These are my PBEsol results from Quantum ESPRESSO 7.5 for 12 films with (100) faces, listing the work function and surface energy of each.

```
crystal,crystal structure,film,work function (eV),surface energy (J/m²)
IrO2(100),rutile,17.9 Å,6.089,2.25
RuPbO4(100),P-42_1m,7.1 Å,5.311,0.48
RuB2(100),Pmmn,11.4 Å,5.124,2.89
Ni3Cu4(100),C2/m,12.3 Å,4.776,2.15
MoP2(100),C2/m,11.1 Å,4.674,1.74
Pd2SiGe(100),P2_1,9.8 Å,4.596,0.83
Co2SiGe(100),P2_1,13.5 Å,4.593,1.76
Mo2AsP(100),Pmn2_1,9.8 Å,4.429,2.03
Hf5TiC6(100),C2/m,4.8 Å,3.661,3.95
CaSi(100),Cmcm,4.5 Å,3.130,1.11
Ca2Au2Pb(100),P4/mbm,11.9 Å,2.994,0.89
ZrGe(100),Pnma,10.5 Å,2.817,2.27
```

I get the highest surface energy for Hf5TiC6(100), 3.95 J/m², and the lowest surface energy for RuPbO4(100), 0.48 J/m². In this set, the surface energy and the work function don't seem to be connected in any obvious way. IrO2(100) and ZrGe(100) are a good example that a similar surface energy doesn't mean a similar work function. The surface energy values are 2.25 J/m² and 2.27 J/m², the work function values 6.089 eV and 2.817 eV. The mean surface energy is 1.23 J/m² among the 3 crystals that contain silicon, against 2.07 J/m² among those that don't.